For 6 films with (001) faces, density of states near the Fermi level and work function were calculated with vdW-DF-cx, using VASP. The table gives the results. Geometries were taken from PBE relaxations done before these calculations.

```json
[
  {"crystal": "TaNb2C3(001)", "crystal structure": "Immm", "film": "4.8 Å", "DOS within 0.2 eV of the Fermi level (states/eV per atom)": 0.651, "work function (eV)": 4.139},
  {"crystal": "W(001)", "crystal structure": "bcc", "film": "14.3 Å", "DOS within 0.2 eV of the Fermi level (states/eV per atom)": 0.781, "work function (eV)": 4.357},
  {"crystal": "CrGeTe2(001)", "crystal structure": "Pnnm", "film": "8.2 Å", "DOS within 0.2 eV of the Fermi level (states/eV per atom)": 0.262, "work function (eV)": 4.497},
  {"crystal": "RhGe(001)", "crystal structure": "Pnma", "film": "9.7 Å", "DOS within 0.2 eV of the Fermi level (states/eV per atom)": 0.540, "work function (eV)": 4.637},
  {"crystal": "Ni(001)", "crystal structure": "fcc", "film": "3.5 Å", "DOS within 0.2 eV of the Fermi level (states/eV per atom)": 1.804, "work function (eV)": 5.167},
  {"crystal": "CoNi3Si4(001)", "crystal structure": "P2_1/m", "film": "7.7 Å", "DOS within 0.2 eV of the Fermi level (states/eV per atom)": 0.455, "work function (eV)": 5.217}
]
```

Of all entries, Ni(001) shows the highest density of states near the Fermi level (1.804 states/eV per atom) and CrGeTe2(001) the lowest (0.262 states/eV per atom). Here the work function varies without a clear connection to the density of states near the Fermi level.